# Calculated ionisation energy, electron affinity and minimum direct gap for sheets that contain bismuth

For 7 sheets that contain bismuth we calculated ionisation energy, electron affinity and minimum direct gap with HSE06@PBE, using GPAW 26.7.0, and collected the results in the table. All structures used here come from a prior relaxation with r2SCAN+D3(BJ).

\begin{tabular}{lrrrr}
\hline
crystal & form & ionisation energy (eV) & electron affinity (eV) & minimum direct gap (eV) \\
\hline
BiSbI6 & single layer & 6.632 & 3.685 & 3.1 \\
Bi2S3 & 3 layers & 6.481 & 5.138 & 1.3 \\
AgBiP2Se6 & 4 layers & 5.874 & 3.840 & 2.2 \\
BiSb3Te2Se4 & single layer & 5.841 & 4.482 & 1.5 \\
BiSbTeSe2 & 3 layers & 5.595 & 4.544 & 1.1 \\
Bi2Te2S & parallel, Te over Te & 5.539 & 4.329 & 1.4 \\
Bi2Sb2Te5Se & 2 layers & 5.133 & 4.366 & 0.8 \\
\hline
\end{tabular}

For the minimum direct gap, the two ends of the table are Bi2Sb2Te5Se at 0.8 eV and BiSbI6 at 3.1 eV. Crystals with a higher ionisation energy mostly have a larger minimum direct gap as well.

Compare Bi2S3 with BiSb3Te2Se4. With 6.481 eV, Bi2S3 has a higher ionisation energy than BiSb3Te2Se4 (5.841 eV), and still its minimum direct gap of 1.3 eV is smaller than that of BiSb3Te2Se4, which is 1.5 eV. A mean minimum direct gap of 1.2 eV holds for the 4 crystals that contain tellurium, compared with 2.2 eV for the others.